Calculations with rev-vdW-DF2 in VASP give the density of states near the Fermi level, formation energy and volume per atom shown here. The set holds 17 crystals of three elements. Unlike the other values, the mean atomic mass is not computed. It is read off the formula.

| crystal | structure | DOS within 0.2 eV of the Fermi level (states/eV per atom) | formation energy (eV/atom) | volume per atom (Å³) | mean atomic mass (u) |
|---|---|---|---|---|---|
| CuAu2Sn | P-6m2 | 0.341 | 0.034 | 20.001 | 144.0 |
| TiPbTe3 | R3m | 0.569 | -0.468 | 30.157 | 127.6 |
| SiPb3C2 | P3m1 | 0.311 | 0.791 | 20.725 | 112.3 |
| MoSbBr | P-6m2 | 1.080 | 0.022 | 22.452 | 99.2 |
| Hf2TiSe6 | C2/m | 0.158 | -1.270 | 23.770 | 97.6 |
| ZnSiTe3 | R3m | 0.496 | -0.023 | 25.482 | 95.3 |
| Nb2CuRu | P4/mmm | 0.822 | -0.020 | 15.428 | 87.6 |
| Ga2SbBr | P-6m2 | 0.226 | -0.206 | 30.337 | 85.3 |
| Ga2Pb2S5 | P-3m1 | 0.072 | -0.563 | 21.853 | 79.3 |
| Hf3VC4 | Pm-3m | 0.339 | -0.812 | 11.635 | 79.3 |
| MgRuAs2 | R3m | 0.910 | 0.112 | 23.443 | 68.8 |
| Nb3CN2 | I4/mmm | 0.458 | -1.023 | 10.866 | 53.1 |
| LiInO2 | P4/mmm | 0.096 | -1.517 | 10.423 | 38.4 |
| CoSbH3 | Cmcm | 0.157 | 0.192 | 10.758 | 36.7 |
| Si4GeC3 | P3m1 | 0.220 | 0.031 | 13.427 | 27.6 |
| CrBC | R-3m | 0.688 | 0.301 | 7.688 | 24.9 |
| Si3GeC6 | R3m | 0.170 | 0.677 | 10.165 | 22.9 |

Crystals with a larger volume per atom mostly have a higher mean atomic mass as well. The trend is not strict. Not every crystal fits. Ga2SbBr has a larger volume per atom than CuAu2Sn (30.337 Å³ against 20.001 Å³), but a lower mean atomic mass (85.3 u against 144.0 u). The same happens with MgRuAs2 and Nb2CuRu. Here MgRuAs2 has a larger volume per atom (23.443 Å³, compared with 15.428 Å³ for Nb2CuRu). Its mean atomic mass, however, is lower. The values are 68.8 u for MgRuAs2 and 87.6 u for Nb2CuRu. Ga2SbBr has the largest volume per atom in the table, at 30.337 Å³. CrBC has the smallest volume per atom, at 7.688 Å³.